# Results for films that contain hafnium: minimum direct gap, ionisation energy, electron affinity and surface energy

We calculate the minimum direct gap, ionisation energy, electron affinity and surface energy of 12 films that contain hafnium with PBEsol, using Quantum ESPRESSO, and collect the values in the table below.

| crystal | crystal structure | film | minimum direct gap (eV) | ionisation energy (eV) | electron affinity (eV) | surface energy (J/m²) |
|---|---|---|---|---|---|---|
| HfSiC2(11-20) | P6_3mc | 5.0 Å | 0.23 | 3.929 | 3.69 | 1.95 |
| HfSiO4(010) | Cmmm | 16.3 Å | 1.45 | 7.059 | 5.60 | 1.41 |
| Hf2SN2(11-20) | P6_3/mmc | 5.3 Å | 1.54 | 6.298 | 4.90 | 1.62 |
| Hf2AgN3(11-20) | R-3m | 9.8 Å | 1.71 | 4.391 | 2.69 | 1.88 |
| Hf3SnO8(001) | Immm | 10.2 Å | 1.91 | 6.991 | 5.09 | 1.33 |
| HfSnO4(010) | P2_1/c | 7.2 Å | 2.33 | 7.741 | 5.43 | 1.38 |
| HfNbNO3(100) | P2_1 | 5.0 Å | 2.50 | 6.973 | 4.68 | 1.24 |
| HfCdAs2O8(100) | I-4m2 | 10.3 Å | 2.89 | 7.455 | 4.88 | 0.50 |
| Sr2HfTiO6(100) | I4/m | 8.4 Å | 3.02 | 6.155 | 3.13 | 1.21 |
| HfTiO4(100) | C2 | 9.7 Å | 3.10 | 7.664 | 4.57 | 1.04 |
| ZrHfO4(010) | P2_1/m | 7.2 Å | 3.61 | 5.846 | 2.30 | 1.15 |
| HfO2(100) | rutile | 7.2 Å | 4.04 | 7.559 | 3.66 | 1.45 |

Of all entries, HfSiC2(11-20) reaches the highest surface energy (1.95 J/m²), while HfCdAs2O8(100) shows the lowest (0.50 J/m²). A larger minimum direct gap tends to go with a lower surface energy in this table.

Counter to this tendency, the surface energy of HfO2(100) (1.45 J/m²) is higher than that of HfNbNO3(100) (1.24 J/m²), even though the minimum direct gap of HfO2(100) is larger (4.04 eV vs 2.50 eV). For the 9 crystals that contain oxygen, the mean surface energy comes to 1.19 J/m². The remaining crystals average 1.82 J/m².